Calculated values of longitudinal speed of sound and minimum optical phonon frequency for crystals of space group Cmmm

In the table that follows, 13 crystals of space group Cmmm are listed together with their longitudinal speed of sound and minimum optical phonon frequency. These values were not measured but calculated, with PET-OMAD-S in UPET.

| crystal | longitudinal speed of sound (km/s) | min. optical phonon at Γ (cm⁻¹) |
|---|---|---|
| TiSi3O8 | 10.81 | 150.6 |
| WMoSi4 | 7.25 | 182.1 |
| Al4RuMo | 6.19 | 60.2 |
| WSnO4 | 6.13 | 133.6 |
| IrWO4 | 5.77 | 105.7 |
| TiMo3 | 5.75 | 110.4 |
| NbWMo2 | 5.37 | 96.7 |
| TaMo3 | 5.33 | 96.4 |
| Al3Ag | 5.18 | 92.0 |
| Ta3WS8 | 4.96 | -65.1 |
| TaW3 | 4.56 | 87.5 |
| LaYPt4Si4 | 4.21 | 49.6 |
| ZrTa | 3.56 | 62.1 |

The highest minimum optical phonon frequency in the table was that of WMoSi4, 182.1 cm⁻¹, and the lowest was that of Ta3WS8, -65.1 cm⁻¹. As a tendency, the longitudinal speed of sound increased along with the minimum optical phonon frequency across the table. An exception was found in NbWMo2 and Al4RuMo. Although the minimum optical phonon frequency was higher for NbWMo2 (96.7 cm⁻¹) than for Al4RuMo (60.2 cm⁻¹), the longitudinal speed of sound of NbWMo2 was lower: 5.37 km/s against 6.19 km/s. Averaged over the 4 crystals that contain tantalum, the minimum optical phonon frequency came to 45.2 cm⁻¹, against 109.0 cm⁻¹ for the remaining crystals.

Following common practice, imaginary phonon frequencies were entered in the table as negative values. A structure with one or more of them was regarded as unstable in that form.